Sheets that contain molybdenum and their mean nearest-neighbour distance and electron affinity

Calculations with revPBE, carried out in SIESTA, yielded the mean nearest-neighbour distance and electron affinity of the 7 sheets that contain molybdenum shown in the table.

| crystal | mean nearest-neighbour distance (Å) | electron affinity (eV) |
|---|---|---|
| WMoO4 | 2.045 | 5.32 |
| MoO2 | 2.051 | 5.74 |
| WMoS2O2 | 2.165 | 4.26 |
| WMoS4 | 2.430 | 4.06 |
| MoS2 | 2.430 | 4.20 |
| MoSe2 | 2.581 | 3.89 |
| MoTe2 | 2.774 | 3.74 |

As a rule, crystals whose mean nearest-neighbour distance is larger have a smaller electron affinity. The tendency is not followed by MoO2 and WMoO4. Although the mean nearest-neighbour distance of MoO2 is larger (2.051 Å against 2.045 Å), its electron affinity is larger than that of WMoO4 (5.74 eV against 5.32 eV). Values of electron affinity extend from 3.74 eV, calculated for MoTe2, up to 5.74 eV, calculated for MoO2.